Volume per atom and density for crystals of space group Pm-3

Calculations with LDA in SIESTA 5.4.2 gave the volume per atom and density shown here. The table contains 7 crystals of space group Pm-3. The mean atomic mass is not a result of the calculations. It follows from the formula.

```
crystal,mean atomic mass (u),volume per atom (Å³),density (g/cm³)
Nb6AlP,76.92,16.1,7.94
Nb6AlGa,81.77,16.6,8.19
Nb6AlAs,82.42,16.5,8.31
Nb6AlSn,87.89,17.4,8.41
Nb6AlSb,88.27,17.3,8.49
Nb6AlBi,99.17,17.7,9.31
Nb6SnPb,110.42,18.2,10.06
```

As a rule, a higher density comes with a larger volume per atom. The trend is clear but not strict. Nb6AlAs and Nb6AlGa form an exception. The density of Nb6AlAs is 8.31 g/cm³, against 8.19 g/cm³ for Nb6AlGa. The volume per atom of Nb6AlAs is 16.5 Å³, which is smaller than the 16.6 Å³ of Nb6AlGa.

All densities here are computed in the same way. The mean atomic mass in u is divided by the volume per atom in Å³. The factor 1.6605 converts the result to g/cm³. Consider the series Nb6AlP 16.1 Å³, Nb6AlAs 16.5 Å³, Nb6AlSb 17.3 Å³, Nb6AlBi 17.7 Å³. One element moves down its group, and the volume per atom rises at every step. Among these crystals, the volume per atom is largest for Nb6SnPb (18.2 Å³). It is smallest for Nb6AlP (16.1 Å³).